# Formation energy, density of states near the Fermi level and volume per atom of crystals of space group Fmm2

We ran r2SCAN calculations in the unnamed plane-wave code on 9 crystals of space group Fmm2, and what you see in the table are the resulting formation energy, density of states near the Fermi level and volume per atom. You get the mean atomic mass straight from the formula, so it isn't a calculated result.

```
crystal       formation energy (eV/atom)  DOS within 0.2 eV of the Fermi level (states/eV per atom)  volume per atom (Å³)  mean atomic mass (u)
TiTa3Si2                         -0.6526                                                       0.58                  15.8                   108
HfTa3Si2                         -0.6397                                                       0.53                  16.5                   130
ZrTa3Si2                         -0.6326                                                       0.55                  16.7                   115
Zr3WSi2                          -0.6288                                                       0.56                  17.8                    86
ZnCu2PbSe2S2                     -0.4477                                                       0.29                  22.2                    78
CrW3C2N2                         -0.2801                                                       0.37                   9.8                    82
W2MoSi4Ge2                       -0.2014                                                       0.09                  14.0                    80
AlCu2Sn3                          0.1439                                                       0.34                  19.1                    85
Ag3W4                             0.4378                                                       0.55                  16.4                   151
```

So density of states near the Fermi level and mean atomic mass tend to rise together, and a higher density of states near the Fermi level generally means a higher mean atomic mass. If you compare Zr3WSi2 with HfTa3Si2, it goes against the trend. Zr3WSi2 has the higher density of states near the Fermi level (0.56 states/eV per atom against 0.53 states/eV per atom), and still its mean atomic mass (86 u) is lower than that of HfTa3Si2 (130 u). Another case of the same kind is TiTa3Si2 next to Ag3W4. Here TiTa3Si2 sits at 0.58 states/eV per atom in density of states near the Fermi level and Ag3W4 at 0.55 states/eV per atom, so TiTa3Si2 is the one whose density of states near the Fermi level is higher. Even so, TiTa3Si2 has a mean atomic mass of 108 u, which is lower than the 151 u of Ag3W4. Take TiTa3Si2 0.58 states/eV per atom, ZrTa3Si2 0.55 states/eV per atom, HfTa3Si2 0.53 states/eV per atom. Only one element changes, down the group, and the density of states near the Fermi level drops step by step.